For 17 crystals of space group P3m1 that contain phosphorus, the density and minimum direct gap given below were calculated with PBE using SIESTA.

```json
[
  {"crystal": "GaIn2P3", "density (g/cm³)": 4.4, "minimum direct gap (eV)": 0.4},
  {"crystal": "Ga4AsP3", "density (g/cm³)": 4.2, "minimum direct gap (eV)": 0.9},
  {"crystal": "AlIn2AsP2", "density (g/cm³)": 4.2, "minimum direct gap (eV)": 0.5},
  {"crystal": "AlInAsP", "density (g/cm³)": 4.1, "minimum direct gap (eV)": 0.7},
  {"crystal": "AlGaIn2P4", "density (g/cm³)": 3.9, "minimum direct gap (eV)": 0.7},
  {"crystal": "Al4Ga2As5P", "density (g/cm³)": 3.8, "minimum direct gap (eV)": 0.9},
  {"crystal": "Al2GaAs2P", "density (g/cm³)": 3.7, "minimum direct gap (eV)": 1.2},
  {"crystal": "GaBP2", "density (g/cm³)": 3.6, "minimum direct gap (eV)": 1.0},
  {"crystal": "Al3SbAsP", "density (g/cm³)": 3.4, "minimum direct gap (eV)": 0.6},
  {"crystal": "Al3As2P", "density (g/cm³)": 3.2, "minimum direct gap (eV)": 2.1},
  {"crystal": "Al3B3PN5", "density (g/cm³)": 3.1, "minimum direct gap (eV)": 1.1},
  {"crystal": "B2PN", "density (g/cm³)": 3.1, "minimum direct gap (eV)": 0.9},
  {"crystal": "AlB3P2N2", "density (g/cm³)": 3.0, "minimum direct gap (eV)": 0.7},
  {"crystal": "Sr2PH", "density (g/cm³)": 2.9, "minimum direct gap (eV)": 1.9},
  {"crystal": "Al2GaP3", "density (g/cm³)": 2.8, "minimum direct gap (eV)": 2.0},
  {"crystal": "Al3AsP2", "density (g/cm³)": 2.7, "minimum direct gap (eV)": 2.4},
  {"crystal": "AlBP2", "density (g/cm³)": 2.5, "minimum direct gap (eV)": 1.2}
]
```

The density ranges from 2.5 g/cm³ for AlBP2 to 4.4 g/cm³ for GaIn2P3. The density and the minimum direct gap tend to move in opposite directions: a higher density usually means a smaller minimum direct gap.

The tendency does not hold for Al2GaAs2P and AlB3P2N2. Although Al2GaAs2P has the higher density, 3.7 g/cm³ compared with 3.0 g/cm³, its minimum direct gap of 1.2 eV is larger than the 0.7 eV of AlB3P2N2. A mean density of 4.2 g/cm³ holds for the 4 crystals that contain indium, against 3.2 g/cm³ for the rest.

Measured volumes are usually slightly smaller than those from PBE. Densities from PBE are therefore slightly low.